In this section we turn to 14 crystals of two elements, whose estimated Vickers hardness and density were calculated with PBE+D3 using VASP and are set out in the table below.

```
crystal,structure,estimated Vickers hardness (GPa),density (g/cm³)
InSb,zinc blende,3.0,5.52
InAs,zinc blende,3.7,5.45
AlSb,zinc blende,4.5,4.15
GaSb,zinc blende,4.5,5.41
AlAs,zinc blende,6.1,3.66
GaAs,wurtzite,6.2,5.17
GaAs,zinc blende,6.3,5.17
SnC,zinc blende,12.9,6.64
BAs,zinc blende,19.2,5.18
BP,zinc blende,25.1,3.00
SiC,wurtzite,28.3,3.20
SiC,P6_3mc,28.6,3.20
SiC,zinc blende,28.7,3.20
BN,zinc blende,58.8,3.49
```

Among these crystals the estimated Vickers hardness is highest for BN, at 58.8 GPa, and lowest for InSb, at 3.0 GPa. The estimated Vickers hardness and the density tend to run in opposite directions: where the estimated Vickers hardness is higher, the density is mostly lower. Compare SnC and AlSb. Although the estimated Vickers hardness of SnC is higher (12.9 GPa against 4.5 GPa), its density (6.64 g/cm³) is higher than the 4.15 g/cm³ of AlSb. The estimated Vickers hardness shows no consistent trend along the series BAs 19.2 GPa, AlAs 6.1 GPa, GaAs (zinc blende) 6.3 GPa, InAs 3.7 GPa, in which one element descends its group of the periodic table.